For 8 crystals with the wurtzite structure we calculated band gap, mean nearest-neighbour distance and density with BEEF-vdW, using VASP 6.6.1, and collected the results in the table. Mean atomic masses are listed for reference. They follow from the formula alone.

```
crystal  band gap (eV)  mean atomic mass (u)  mean nearest-neighbour distance (Å)  density (g/cm³)
AlN               4.24                  20.5                                1.903              3.2
GaN               1.72                  41.9                                1.974              5.9
GaP               1.40                  50.3                                2.387              4.0
ZnTe              1.01                  96.5                                2.696              5.3
GaSb              0.00                  95.7                                2.706              5.2
InN               0.00                  64.4                                2.195              6.6
InAs              0.00                  94.9                                2.696              5.2
BS                0.00                  21.4                                1.910              3.0
```

Crystals with a higher mean atomic mass mostly have a larger mean nearest-neighbour distance as well. The tendency does not hold for ZnTe and GaSb. The mean atomic mass of ZnTe is higher, at 96.5 u against 95.7 u, but its mean nearest-neighbour distance is smaller: 2.696 Å against 2.706 Å. The mean nearest-neighbour distance ranges from 1.903 Å for AlN up to 2.706 Å for GaSb.